### Calculated density, Drude plasma energy and product of resistivity and mean free path of crystals that contain zirconium

For 7 crystals that contain zirconium we ran r2SCAN calculations in the unnamed plane-wave code. The table shows the resulting density, Drude plasma energy and product of resistivity and mean free path.

```
crystal,density (g/cm³),Drude plasma energy (eV),resistivity × mean free path (×10⁻¹⁶ Ω m²)
ZrTi (P-3m1),5.663,3.423,16.2
ZrTiC2 (R-3m),5.828,3.531,27.0
ZrSi (Cmcm),5.623,3.648,23.6
ZrTiGe (I4/mmm),6.404,4.078,13.8
Zr4O (Pm-3m),6.716,4.742,11.1
ZrMo2CN2 (Imm2),8.064,4.966,11.0
ZrMo2 (cubic Laves),8.597,5.088,12.1
```

Among these crystals, ZrMo2 has the highest density (8.597 g/cm³) and ZrSi the lowest (5.623 g/cm³). Crystals with a higher density tend to have a higher Drude plasma energy as well, though not in every case. Not every pair follows this. For ZrTi the density is 5.663 g/cm³ and the Drude plasma energy is 3.423 eV. For ZrSi they are 5.623 g/cm³ and 3.648 eV. So the higher density here comes with the lower Drude plasma energy.